For 7 films that contain arsenic we calculated the minimum direct gap, ionisation energy and electron affinity with PBE+D3 in VASP 6.6.1, and the table collects the results. The geometry of each crystal comes from an earlier relaxation with r2SCAN.

| crystal | crystal structure | film | minimum direct gap (eV) | ionisation energy (eV) | electron affinity (eV) |
|---|---|---|---|---|---|
| AlIn2SbAs2(100) | Imm2 | 8.7 Å | 0.95 | 4.8 | 3.885 |
| KHgAs(11-20) | P6_3/mmc | 6.8 Å | 0.18 | 3.9 | 3.682 |
| Al2GaSbAs2(100) | I-4m2 | 8.4 Å | 1.03 | 4.9 | 4.045 |
| In2AsP(001) | P2_13 | 11.1 Å | 0.55 | 4.9 | 4.358 |
| GaB2As3(100) | Imm2 | 7.2 Å | 0.46 | 5.0 | 4.567 |
| AlGa2As3(010) | Imm2 | 12.1 Å | 1.35 | 5.1 | 4.123 |
| KAg2AsO4(100) | I-42m | 14.7 Å | 0.52 | 5.2 | 4.723 |

If you scan the ionisation energy column, the top value belongs to KAg2AsO4(100) with 5.2 eV and the bottom value to KHgAs(11-20) with 3.9 eV. The ionisation energy and the electron affinity mostly go up together here. Where the ionisation energy is higher, the electron affinity is usually larger too. One pair that breaks the pattern is AlGa2As3(010) and In2AsP(001). The ionisation energy of AlGa2As3(010) is 5.1 eV and that of In2AsP(001) is 4.9 eV, yet the electron affinity of AlGa2As3(010), 4.123 eV, is smaller than the 4.358 eV of In2AsP(001).